**The change in volume per atom and distance to the site's neighbours of point defects in crystals that contain gallium**

Here we look at 7 point defects in crystals that contain gallium. For each one, the table gives the change in volume per atom and distance to the site's neighbours as calculated with SevenNet-l3i5+D3(BJ) using SevenNet.

| crystal | crystal structure | defect | change in volume (%) | mean distance to neighbours (Å) |
|---|---|---|---|---|
| GaInSe2 | P3m1 | 25% Ge | 0.165 | 2.5572 |
| Ga3InS4 | P3m1 | 16.7% Ge | 0.164 | 2.4391 |
| Ga4TeSe3 | P3m1 | 8.33% As | 0.149 | 2.4159 |
| Ga4Se3S | P3m1 | Hg-doped, cell of 48 atoms | 1.121 | 2.5725 |
| GaP | zinc blende | 12.5% Si | −0.803 | 2.2778 |
| GaInTe2 | P3m1 | 5.56% Br | −0.244 | 2.8890 |
| GaIn3Te2Se2 | P3m1 | Ge-doped, cell of 32 atoms | −0.925 | 2.6153 |

Within this table, knowing the change in volume per atom of a crystal does not help to predict its distance to the site's neighbours in any clear way. Among these crystals, Hg-doped Ga4Se3S has the largest change in volume per atom (1.121 %). The smallest value, −0.925 %, is found for Ge-doped GaIn3Te2Se2.